The volume per atom, density of states near the Fermi level and density of crystals of space group P-6m2 that contain nitrogen

This table gives calculated values of the volume per atom, density of states near the Fermi level and density for 7 crystals of space group P-6m2 that contain nitrogen. The calculations were carried out with PBEsol in VASP. The mean atomic mass needs no calculation, since it is determined by the formula of each crystal.

\begin{tabular}{lrrrr}
\hline
crystal & volume per atom (Å³) & mean atomic mass (u) & DOS within 0.2 eV of the Fermi level (states/eV per atom) & density (g/cm³) \\
\hline
Mn3N & 8.95 & 44.7 & 0.67 & 8.29 \\
LiTaNCl & 13.20 & 59.3 & 0.53 & 7.46 \\
Zr4AlInN2 & 16.58 & 66.8 & 0.38 & 6.70 \\
ZrTiVN & 13.94 & 51.0 & 1.15 & 6.08 \\
Sc2NiGeN4 & 11.92 & 34.7 & 0.73 & 4.83 \\
LiNbNCl & 13.11 & 37.3 & 0.52 & 4.73 \\
LiVNCl & 11.71 & 26.8 & 0.50 & 3.81 \\
\hline
\end{tabular}

For the crystals listed, the density and the density of states near the Fermi level appear to vary independently of each other.